# Table of mean nearest-neighbour distance and surface energy for films that contain silver

The table below holds mean nearest-neighbour distance and surface energy for 8 films that contain silver. All values were calculated with SevenNet-0 using SevenNet 0.13.0.

\begin{tabular}{lrrrr}
\hline
crystal & crystal structure & film & mean nearest-neighbour distance (Å) & surface energy (J/m²) \\
\hline
AgAu(11-20) & WC type & 10.2 Å & 2.849 & 0.845 \\
Ag2GeTeS2(100) & Imm2 & 6.2 Å & 2.384 & 0.165 \\
AgInTe2(110) & I-42d & 6.8 Å & 2.770 & 0.205 \\
Zr4CuAg(100) & C2/m & 22.7 Å & 2.893 & 1.783 \\
CaAgP(10-10) & P-62m & 6.1 Å & 2.684 & 0.846 \\
CuAgCl2(11-20) & P3m1 & 7.9 Å & 2.311 & 0.038 \\
In4CuAg(100) & I422 & 13.5 Å & 2.820 & 0.392 \\
Mg2Ag(001) & I4/mmm & 10.1 Å & 2.875 & 0.471 \\
\hline
\end{tabular}

Crystals with a higher surface energy mostly have a larger mean nearest-neighbour distance as well. Exception: CaAgP(10-10) has the higher surface energy (0.846 J/m² vs 0.392 J/m² for In4CuAg(100)), but its mean nearest-neighbour distance is smaller (2.684 Å vs 2.820 Å). Zr4CuAg(100) has the highest surface energy in the table, 1.783 J/m². CuAgCl2(11-20) has the lowest, 0.038 J/m².